## Density of states near the Fermi level and defect formation energy of boron interstitials

The table below lists the density of states near the Fermi level and defect formation energy of 10 boron interstitials, which we calculate with r2SCAN in VASP.

<table>
<tr><th>crystal</th><th>crystal structure</th><th>defect</th><th>DOS within 0.4 eV of the Fermi level (states/eV per atom)</th><th>defect formation energy (eV)</th></tr>
<tr><td>Rh</td><td>fcc</td><td>B interstitial, cell of 28 atoms</td><td>1.31</td><td>-0.137</td></tr>
<tr><td>ThNi2</td><td>cubic Laves</td><td>B interstitial, cell of 25 atoms</td><td>0.89</td><td>0.278</td></tr>
<tr><td>OsO2</td><td>rutile</td><td>B interstitial, cell of 25 atoms</td><td>0.39</td><td>0.855</td></tr>
<tr><td>Ge</td><td>Pm-3m</td><td>B interstitial, cell of 33 atoms</td><td>0.42</td><td>2.073</td></tr>
<tr><td>ZrBe5</td><td>P6/mmm</td><td>B interstitial, cell of 55 atoms</td><td>0.24</td><td>2.400</td></tr>
<tr><td>Ga2InAu2</td><td>P6_3/mmc</td><td>B interstitial, cell of 31 atoms</td><td>0.30</td><td>2.570</td></tr>
<tr><td>MgCuSn</td><td>half-Heusler</td><td>B interstitial, cell of 25 atoms</td><td>0.28</td><td>2.963</td></tr>
<tr><td>HfNbCN</td><td>R3m</td><td>B interstitial, cell of 29 atoms</td><td>0.30</td><td>3.782</td></tr>
<tr><td>YB6</td><td>Pm-3m</td><td>B interstitial, cell of 29 atoms</td><td>0.09</td><td>4.382</td></tr>
<tr><td>NbB2</td><td>P6/mmm</td><td>B interstitial, cell of 25 atoms</td><td>0.28</td><td>7.313</td></tr>
</table>

Crystals with a higher density of states near the Fermi level mostly have a lower defect formation energy. Compare the B interstitial in HfNbCN with the B interstitial in ZrBe5: the B interstitial in HfNbCN has the higher density of states near the Fermi level, 0.30 states/eV per atom against 0.24 states/eV per atom, while its defect formation energy of 3.782 eV is higher than the 2.400 eV of the B interstitial in ZrBe5. At the top of the range for defect formation energy stands the B interstitial in NbB2 with 7.313 eV. At the bottom stands the B interstitial in Rh with -0.137 eV. The defect energies assume neutral defects and atoms exchanged with the pure elements.